This table covers 12 films with (311) faces. For each crystal it gives density of states near the Fermi level, work function, mean nearest-neighbour distance and surface energy. The values come from PBEsol calculations run in VASP.

| crystal | crystal structure | film | DOS within 0.2 eV of the Fermi level (states/eV per atom) | work function (eV) | mean nearest-neighbour distance (Å) | surface energy (J/m²) |
|---|---|---|---|---|---|---|
| Co(311) | fcc | 10.4 Å | 1.11 | 4.6 | 2.3866 | 2.982 |
| Al2Pd(311) | antifluorite | 5.3 Å | 0.63 | 4.5 | 2.4738 | 1.709 |
| Ni(311) | fcc | 11.5 Å | 1.70 | 4.8 | 2.4013 | 2.721 |
| La(311) | fcc | 10.8 Å | 1.70 | 3.0 | 3.5055 | 0.955 |
| Pd(311) | fcc | 10.5 Å | 2.13 | 5.0 | 2.6809 | 1.951 |
| CoSi2(311) | fluorite | 4.8 Å | 0.52 | 4.8 | 2.2556 | 2.270 |
| Al(311) | fcc | 10.9 Å | 0.44 | 4.3 | 2.8123 | 1.152 |
| Mg(311) | fcc | 8.1 Å | 0.48 | 3.7 | 3.0837 | 0.778 |
| Au(311) | fcc | 6.2 Å | 0.31 | 5.2 | 2.7748 | 1.204 |
| Cu(311) | fcc | 10.7 Å | 0.29 | 4.6 | 2.4732 | 1.875 |
| NiSi2(311) | fluorite | 8.1 Å | 0.27 | 5.0 | 2.2886 | 1.560 |
| Sr(311) | bcc | 8.0 Å | 1.49 | 2.5 | 3.9608 | 0.461 |

The surface energy and the mean nearest-neighbour distance mostly move in opposite directions. Where the surface energy is higher, the mean nearest-neighbour distance is usually smaller. Pd(311) and NiSi2(311) are an example of an exception. Although the surface energy of Pd(311) is higher, at 1.951 J/m² against 1.560 J/m², its mean nearest-neighbour distance is larger, at 2.6809 Å against 2.2886 Å.